The table below lists the distance to the site's neighbours and maximum gap near the Fermi level of 18 point defects in crystals that contain selenium, calculated with rVV10 in the unnamed code.

| crystal | crystal structure | defect | mean distance to neighbours (Å) | max. gap near the Fermi level (eV) |
|---|---|---|---|---|
| Bi2Se3 | R-3m | I-doped, cell of 35 atoms | 3.239 | 0.23 |
| Sb2Se3 | Pnma | I-doped, cell of 40 atoms | 3.219 | 0.61 |
| Sb2TeSe2 | R3m | Cl-doped, cell of 35 atoms | 3.162 | 0.28 |
| SnPbTeSe | R3m | Cu-doped, cell of 28 atoms | 3.122 | 0.41 |
| Ge2Sb4Te7Se | Cm | Cd-doped, cell of 28 atoms | 3.085 | 0.23 |
| Ge2SeS | Pmn2_1 | I-doped, cell of 32 atoms | 3.017 | 0.84 |
| GeSb2Te2Se2 | R3m | Cd-doped, cell of 28 atoms | 2.913 | 0.22 |
| GeSnSe2 | Pmn2_1 | Cl-doped, cell of 32 atoms | 2.894 | 0.49 |
| SiSe2 | Ibam | Bi-doped, cell of 48 atoms | 2.871 | 1.35 |
| Ge2SnPbSe4 | Pm | 12.5% Cl, +2.25% biaxial strain in the (001) plane | 2.857 | 0.58 |
| HfSe2 | CdI2 type | Sb-doped, cell of 27 atoms | 2.828 | 0.58 |
| WMo2Te4Se2 | P-6m2 | Sb-doped, cell of 36 atoms | 2.779 | 0.22 |
| GaSe | P6_3/mmc | Te-doped, cell of 32 atoms | 2.664 | 0.33 |
| WMo3Te6Se2 | Imm2 | As-doped, cell of 24 atoms | 2.578 | 0.43 |
| Mo4Te5Se3 | Cm | 5% As | 2.575 | 0.40 |
| ZrSeS | Cm | Al-doped, cell of 36 atoms | 2.556 | 0.54 |
| WMoTe2Se2 | P3m1 | S-doped, cell of 36 atoms | 2.456 | 0.47 |
| WSe2 | P6_3/mmc | Si-doped, cell of 24 atoms | 2.433 | 0.21 |

Across these crystals, knowing the distance to the site's neighbours says little about the maximum gap near the Fermi level. Averaged over the 4 crystals that contain tungsten, the distance to the site's neighbours is 2.561 Å, against 2.929 Å for the rest. Although Bi-doped SiSe2 and Ge2SnPbSe4 with 12.5% Cl are almost equal in distance to the site's neighbours (2.871 Å and 2.857 Å), they differ markedly in maximum gap near the Fermi level (1.35 eV and 0.58 eV). No crystal here exceeds I-doped Bi2Se3 in distance to the site's neighbours, and none falls below Si-doped WSe2, whose value of 2.433 Å compares with 3.239 Å for I-doped Bi2Se3.